# Results for point defects in crystals that contain gallium: distance to the site's neighbours and change in volume per atom

The following 13 point defects in crystals that contain gallium were calculated with r2SCAN+rVV10 in the unnamed plane-wave code, and the table gives their distance to the site's neighbours and change in volume per atom.

| crystal | crystal structure | defect | mean distance to neighbours (Å) | change in volume (%) |
|---|---|---|---|---|
| GaCuSe2 | I-42d | Nb-doped, cell of 40 atoms | 2.49 | 1.96 |
| GaInAs2 | P3m1 | Sn-doped, cell of 32 atoms | 2.63 | 0.65 |
| GaAlN2 | P3m1 | Ge-doped, cell of 48 atoms | 2.22 | 3.51 |
| GaHgSbTe | R3m | 25% Se | 2.67 | −2.13 |
| GaIn5N6 | P31m | Hg-doped, cell of 36 atoms | 2.30 | 0.56 |
| AlGa8Ni6 | R-3 | Zn-doped, cell of 30 atoms | 2.43 | −0.09 |
| Ga3Pt2 | P-3m1 | Cu-doped, cell of 30 atoms | 2.67 | −0.53 |
| Ga5Ni | I4/mcm | Au-doped, cell of 24 atoms | 2.70 | 3.80 |
| LiGaTe2 | R3m | 25% Hg | 2.85 | 4.18 |
| AlGaPN | P3m1 | 12.5% O, +0.8% biaxial strain in the (0001) plane | 2.15 | −0.05 |
| GaFe3 | Fm-3m | 25% Sn | 2.59 | 3.20 |
| GaInN2 | P-4m2 | Pb-doped, −0.5% biaxial strain in the (001) plane, cell of 32 atoms | 2.21 | 1.05 |
| AlGa5P3N3 | P3m1 | O-doped, cell of 48 atoms | 2.14 | 0.88 |

No clear dependence of the distance to the site's neighbours on the change in volume per atom can be read from the table.